### Calculated lattice thermal conductivity at 300 K and density, crystals of space group P-43m that contain selenium

We calculate lattice thermal conductivity at 300 K and density for 8 crystals of space group P-43m that contain selenium with r2SCAN, running VASP, and list the results below.

```
crystal   lattice thermal conductivity at 300 K (W/(m K))  density (g/cm³)
Cd4Te3Se                                              4.8             5.63
Cd4TeSe3                                              5.4             5.55
BeCd3Se4                                              5.7             5.39
MgCd3Se4                                              5.9             4.99
Cd4Se3S                                               8.4             5.33
Mg3CdSe4                                              9.3             3.88
Be3CdSe4                                             14.3             4.74
Mg3ZnSe4                                             16.1             3.72
```

We see a general tendency for a higher lattice thermal conductivity at 300 K to go with a lower density. Cd4Se3S and MgCd3Se4 do not fit the tendency. With the higher lattice thermal conductivity at 300 K (8.4 W/(m K) against 5.9 W/(m K)), Cd4Se3S still has the higher density (5.33 g/cm³ against 4.99 g/cm³). The density spans from 3.72 g/cm³ for Mg3ZnSe4 to 5.63 g/cm³ for Cd4Te3Se.